This table gives calculated values of the mean nearest-neighbour distance and density for 6 crystals of space group C2/m, obtained with PBE in SIESTA 5.4.2. The mean atomic mass is not a calculated result. It follows directly from the chemical formula.

| crystal | mean atomic mass (u) | mean nearest-neighbour distance (Å) | density (g/cm³) |
|---|---|---|---|
| In2AuSn2 | 133 | 3.0178 | 8.54 |
| Cu5AuSn6 | 102 | 2.6597 | 8.43 |
| Hf4CN3 | 96 | 2.2761 | 13.23 |
| MnCuO2 | 38 | 1.8821 | 5.27 |
| Ti5VC6 | 30 | 2.1385 | 5.02 |
| Mg3ZnO4 | 25 | 2.1362 | 4.25 |

There is a general tendency for the mean atomic mass to be higher where the density is higher. The tendency does not hold for Hf4CN3 and In2AuSn2. The density of Hf4CN3, 13.23 g/cm³, is higher than that of In2AuSn2, 8.54 g/cm³, but its mean atomic mass, 96 u, is lower than the 133 u of In2AuSn2. Compared with Hf4CN3, In2AuSn2 has heavier atoms and nevertheless a lower density. This is explained by the volume per atom, which is 25.8 Å³ for In2AuSn2 and 12.1 Å³ for Hf4CN3. In the ratio of mass to volume, the volume difference dominates. No crystal in the table exceeds the density of Hf4CN3, which is 13.23 g/cm³, and none falls below that of Mg3ZnO4, which is 4.25 g/cm³.